For 9 crystals of the ReO3 type, band gap and Debye temperature were calculated with PBEsol, using VASP. The mean atomic mass is not a calculated result. It follows from the formula.

```
crystal  mean atomic mass (u)  band gap (eV)  elastic Debye temperature (K)
MoO3                    35.99            0.0                         715.55
TcO3                    36.25            0.0                         722.21
ReO3                    58.55            0.0                         590.85
OsO3                    59.56            0.0                         570.14
WSe3                   105.19            0.0                         249.25
Au3N                   151.23            0.2                         168.90
InF3                    42.95            3.8                         381.02
ScF3                    25.49            6.2                         531.97
AlF3                    20.99            7.6                         754.53
```

The highest Debye temperature belongs to AlF3 (754.53 K), the lowest to Au3N (168.90 K). Crystals with a higher mean atomic mass mostly have a lower Debye temperature. TcO3 does not fit this trend. Its mean atomic mass is higher than that of ScF3 (36.25 u against 25.49 u), yet its Debye temperature is higher (722.21 K against 531.97 K). OsO3 is also an exception. Its mean atomic mass is higher than that of InF3 (59.56 u against 42.95 u), yet its Debye temperature is higher (570.14 K against 381.02 K). Among the 4 crystals that contain oxygen, the mean Debye temperature is 649.69 K. Among the others it is 417.13 K.